# Results for crystals that contain copper: elastic constant C11, volume per atom, elastic constant C33 and elastic constant C12

Using MACE-MPA-0 in MACE 0.3.16, we calculate the elastic constant C11, volume per atom, elastic constant C33 and elastic constant C12 for each of 12 crystals that contain copper. The table shows the values.

\begin{tabular}{lrrrr}
\hline
crystal & C11 (GPa) & volume per atom (Å³) & C33 (GPa) & C12 (GPa) \\
\hline
ZnCuTeS (R3m) & 74.0 & 23.10 & 93 & 40.83 \\
ScGaCu2O4 (P-3m1) & 184.9 & 12.42 & 347 & 76.52 \\
CeCuAgGe2 (I-4m2) & 141.5 & 19.23 & 135 & 48.35 \\
Mg2ScCuS4 (I-42m) & 69.8 & 22.32 & 77 & 51.22 \\
AlCu2Ag (P4mm) & 109.5 & 14.03 & 130 & 106.99 \\
Al2Cu3Ru3 (R-3m) & 268.4 & 13.56 & 326 & 171.75 \\
GaCuSn2O6 (R3) & 266.3 & 11.76 & 198 & 143.04 \\
Y2CuO4 (I4/mmm) & 273.9 & 12.74 & 247 & 147.57 \\
Fe3Cu3Sn2 (P-6m2) & 158.0 & 14.32 & 171 & 89.02 \\
Cu3Ir (P6\_3/mmc) & 245.1 & 12.64 & 286 & 154.87 \\
CaCuO2 (P4/mmm) & 275.9 & 12.10 & 198 & 142.24 \\
CuPdSn (I4/mmm) & 128.5 & 17.20 & 139 & 89.90 \\
\hline
\end{tabular}

Crystals with a higher elastic constant C33 mostly have a higher elastic constant C11 as well. ScGaCu2O4 and CaCuO2 go against this tendency: ScGaCu2O4 has the higher elastic constant C33 (347 GPa against 198 GPa), yet its elastic constant C11 is lower, 184.9 GPa against 275.9 GPa. The 4 crystals that contain oxygen have a mean elastic constant C33 of 248 GPa, the others one of 170 GPa. The elastic constant C33 is highest for ScGaCu2O4, at 347 GPa, and lowest for Mg2ScCuS4, at 77 GPa.